Calculations with PBEsol in Quantum ESPRESSO were carried out for 10 crystals of three elements, and the resulting densities of states near the Fermi level are tabulated below. The geometries were taken from an earlier relaxation carried out with rev-vdW-DF2. No calculation is needed for the mean atomic mass, which is determined by the formula of each crystal.

```
crystal,structure,DOS within 0.2 eV of the Fermi level (states/eV per atom),mean atomic mass (u)
AlPN2,Pmma,0.25,21.5
AlBP2,C2/m,0.26,24.9
B3SbN4,P-6m2,0.29,26.3
CdSiF6,P4/mmm,0.09,31.8
CoSO,P3m1,0.99,35.7
CuSnO2,P4/nmm,0.37,53.6
ReMoS4,Cm,0.45,68.4
MgCdTe2,P-6m2,0.63,98.0
ReSeS,R3m,0.74,99.1
ReMoTe4,Cm,0.42,132.1
```

The density of states near the Fermi level ranges from 0.09 states/eV per atom for CdSiF6 to 0.99 states/eV per atom for CoSO. As a rule, though not without exceptions, the density of states near the Fermi level is higher for those crystals whose mean atomic mass is higher. The trend does not hold for ReMoTe4 and CoSO: although ReMoTe4 has the higher mean atomic mass of the two (132.1 u against 35.7 u), its density of states near the Fermi level of 0.42 states/eV per atom is lower than the 0.99 states/eV per atom of CoSO. Likewise, the tendency is not followed by CdSiF6 and AlBP2. For CdSiF6, a mean atomic mass of 31.8 u is found, against 24.9 u for AlBP2, while the density of states near the Fermi level of CdSiF6 (0.09 states/eV per atom) is lower than that of AlBP2 (0.26 states/eV per atom). A mean density of states near the Fermi level of 0.73 states/eV per atom is obtained for the 3 crystals that contain sulfur, and one of 0.33 states/eV per atom for the rest.